This table lists 10 crystals of space group I-4m2 together with their density of states near the Fermi level and density, each computed with PBEsol as implemented in GPAW 26.7.0.

```
crystal    DOS within 0.2 eV of the Fermi level (states/eV per atom)  density (g/cm³)
Ge5C                                                            0.12            5.493
TiSi                                                            0.41            4.069
HfWO4                                                           0.43            9.521
CaMnCoP2                                                        0.44            5.077
PtSiGe                                                          0.47            9.750
WSiO4                                                           0.47            7.110
Zn2CuO3                                                         0.48            5.763
LaMnRuSi2                                                       0.50            6.818
TiMoN                                                           0.55            7.462
CaCoNiP2                                                        0.72            5.295
```

The highest density of states near the Fermi level in the table belongs to CaCoNiP2 (0.72 states/eV per atom), and the lowest to Ge5C (0.12 states/eV per atom). No clear relationship between the density of states near the Fermi level and the density emerges from this table.